**The density of states near the Fermi level and distance to the site's neighbours of point defects in crystals that contain nitrogen**

Calculations with PBEsol in VASP gave the density of states near the Fermi level and distance to the site's neighbours of 14 point defects in crystals that contain nitrogen. These values are collected in the table.

```
crystal   crystal structure                                              defect  DOS within 0.4 eV of the Fermi level (states/eV per atom)  mean distance to neighbours (Å)
AlGa3PN3               P3m1                                            8.33% Si                                                       0.11                            1.839
InBSbN                 P3m1  11.1% Si, −1.2% biaxial strain in the (0001) plane                                                       0.14                            1.968
Ti2N               I4_1/amd                                               25% C                                                       0.51                            2.072
Nb3MoN4               P-6m2                                             6.25% C                                                       0.34                            2.180
TiMoN2                P-3m1                          Sn-doped, cell of 36 atoms                                                       0.36                            2.211
ZrTiNO                  R3m                                              25% Nb                                                       0.41                            2.215
Hf2Ti3N5               C2/m                                            16.7% Zr                                                       0.38                            2.220
ZrHfTaN3               P3m1                                             16.7% O                                                       0.34                            2.302
Sc3TiN4               Pm-3m                                            8.33% Cd                                                       0.17                            2.305
Zr2CN                P4/mmm                          Sc-doped, cell of 32 atoms                                                       0.22                            2.306
Hf6C5N                 C2/m                                            8.33% Zr                                                       0.16                            2.309
Zr4TiCN4               Immm                                             12.5% O                                                       0.33                            2.338
Hf3NbN4               Pm-3m                                              25% Se                                                       0.46                            2.925
Zr2InN             P6_3/mmc                          Zn-doped, cell of 32 atoms                                                       0.39                            3.158
```

In distance to the site's neighbours, Zn-doped Zr2InN leads the table with 3.158 Å. AlGa3PN3 with 8.33% Si comes last with 1.839 Å. Here the density of states near the Fermi level does not follow the distance to the site's neighbours in any clear pattern. ZrHfTaN3 with 16.7% O and Hf6C5N with 8.33% Zr have nearly the same distance to the site's neighbours, 2.302 Å and 2.309 Å. Their density of states near the Fermi level differs clearly, 0.34 states/eV per atom against 0.16 states/eV per atom.